Point defects in crystals that contain indium: change in volume per atom, distance to the site's neighbours and maximum gap near the Fermi level

The table lists the change in volume per atom, distance to the site's neighbours and maximum gap near the Fermi level of 14 point defects in crystals that contain indium, calculated with PBE in VASP.

```
crystal     crystal structure                                                              defect  change in volume (%)  mean distance to neighbours (Å)  max. gap near the Fermi level (eV)
AlIn4P5                   R3m                                                              25% Zn                 -4.96                             2.43                               0.760
InAlN2                   P3m1                                          Si-doped, cell of 36 atoms                 -2.54                             1.79                               1.089
Al5In2P7                  R3m                                          Si-doped, cell of 42 atoms                 -0.46                             2.34                               0.979
AlGa3In2P6                 Cm                                                              25% Cd                 -0.40                             2.53                               0.787
Al2Ga3InP6               P3m1                                                            11.1% Si                 -0.24                             2.31                               0.489
Sc4InN5                  C2/m                                           O-doped, cell of 30 atoms                 -0.15                             2.33                               0.808
Al3InN4                 P-43m                                          Cd-doped, cell of 32 atoms                  0.30                             2.19                               2.100
ScGa2InO6                  R3                                          Cd-doped, cell of 40 atoms                  0.36                             2.29                               2.362
GaInP2                    R3m  Sn-doped, −1% biaxial strain in the (0001) plane, cell of 32 atoms                  0.48                             2.56                               0.505
ZnIn2GeO6                 R-3                                          Ga-doped, cell of 40 atoms                  0.69                             2.01                               1.209
AlGa4InN6                P3m1                                           O-doped, cell of 48 atoms                  0.82                             2.04                               0.411
Ga5InN6                    Pm                                                             8.33% C                  0.88                             2.00                               0.821
GaInO3                    R32                                                             4.17% H                  1.43                             1.96                               1.774
AlInCdO4                 Imma                                           P-doped, cell of 28 atoms                  4.02                             2.43                               0.327
```

No clear trend connects distance to the site's neighbours with change in volume per atom in this table. Averaged over the 4 crystals that contain oxygen, the change in volume per atom is 1.62 %. For the others it is -0.63 %. The largest change in volume per atom belongs to P-doped AlInCdO4 at 4.02 %, the smallest change in volume per atom to AlIn4P5 with 25% Zn at -4.96 %.